**Energy above the bulk, band gap and net spin moment per atom of sheets that contain iodine**

For 8 sheets that contain iodine, energy above the bulk, band gap and net spin moment per atom were computed. The method was PBE+D3(BJ), and the program was GPAW. The table shows the results.

| crystal | form | energy above the bulk (J/m²) | band gap (eV) | net moment per atom (μB) |
|---|---|---|---|---|
| Ni2CuI6 | 2 layers | 0.301 | 0.000 | 0.39 |
| CaNiPI | 2 layers | 0.399 | 0.000 | 0.10 |
| Fe2AsI | 4 layers | 0.692 | 0.000 | 1.18 |
| CrI2 | 4 layers | 0.294 | 0.000 | 1.33 |
| NiI2 | 2 layers | 0.289 | 0.173 | 0.67 |
| NiICl | single layer | 0.298 | 0.188 | 0.67 |
| CrI3 | single layer | 0.266 | 1.280 | 0.75 |
| MnPbI2Cl2 | 2 layers | 0.224 | 1.857 | 0.83 |

- Where the band gap is larger, the energy above the bulk is mostly lower.
- Compare NiICl and CrI2. For NiICl, the band gap is 0.188 eV, for CrI2 it is 0.000 eV. So the band gap of NiICl is larger. But the energy above the bulk of NiICl, 0.298 J/m², is higher than that of CrI2, 0.294 J/m².
- Fe2AsI has the highest energy above the bulk in the table, 0.692 J/m². The lowest energy above the bulk belongs to MnPbI2Cl2, with 0.224 J/m².